Table of maximum atomic spin moment and band gap on the k-point mesh for crystals of space group Fmmm that contain oxygen

For 7 crystals of space group Fmmm that contain oxygen, we report the maximum atomic spin moment and band gap on the k-point mesh as obtained from calculations with r2SCAN, run in VASP. Structural relaxation was done in a separate, earlier step with PBE+U, and the values here were computed on the resulting structures. Zero stands for any gap under 0.1 eV.

```
crystal       max. spin moment of an atom (μB)  gap on the k-point mesh (eV)
Ba2Fe3AgO6                                3.57                          1.03
Sr2CdNi3O6                                1.51                          0.34
Ba2InNiO5                                 1.52                          0.00
Sr2LiFe3O6                                3.39                          0.00
KLiMn3O7                                  2.91                          1.18
NaLiMn3O7                                 2.90                          1.30
Sr4La2Mn6O13                              4.21                          0.00
```

The maximum atomic spin moment is largest for Sr4La2Mn6O13, with 4.21 μB, and smallest for Sr2CdNi3O6, with 1.51 μB. No clear trend connects the band gap on the k-point mesh with the maximum atomic spin moment here.